This table lists the maximum atomic spin moment and gap between filled and empty levels of 7 point defects in crystals that contain silicon. All values were calculated with TASK in VASP. Keep in mind where the structures come from. They were relaxed earlier with HSE06.

| crystal | crystal structure | defect | max. spin moment of an atom (μB) | gap between filled and empty levels (eV) |
|---|---|---|---|---|
| Si2SnN4 | Cc | O-doped, cell of 28 atoms | 0.33 | 0.841 |
| HfSiO4 | I4_1/amd | Ir-doped, cell of 48 atoms | 0.70 | 0.625 |
| MgSiN2 | Pna2_1 | Se-doped, cell of 32 atoms | 0.18 | 1.745 |
| CdSiSnO5 | C2/c | Si vacancy, cell of 47 atoms | 0.42 | 0.166 |
| Si3N4 | P31c | Re-doped, cell of 28 atoms | 0.88 | 0.885 |
| Bi2SiO5 | Cmc2_1 | Sb-doped, cell of 32 atoms | 0.23 | 0.979 |
| SiO2 | P6_322 | Br-doped, cell of 36 atoms | 0.22 | 2.340 |

For Br-doped SiO2 the gap between filled and empty levels is 2.340 eV. No crystal in the table goes above that. For the Si vacancy in CdSiSnO5 it is 0.166 eV, and none goes below. Now compare gap between filled and empty levels and maximum atomic spin moment. Crystals with a larger gap between filled and empty levels mostly have a smaller maximum atomic spin moment. This is a tendency, not a strict rule. The trend does not hold for every pair. Compare Re-doped Si3N4 with the Si vacancy in CdSiSnO5. The gap between filled and empty levels of Re-doped Si3N4 is 0.885 eV, that of the Si vacancy in CdSiSnO5 is 0.166 eV. But the maximum atomic spin moment of Re-doped Si3N4 is larger, at 0.88 μB against 0.42 μB.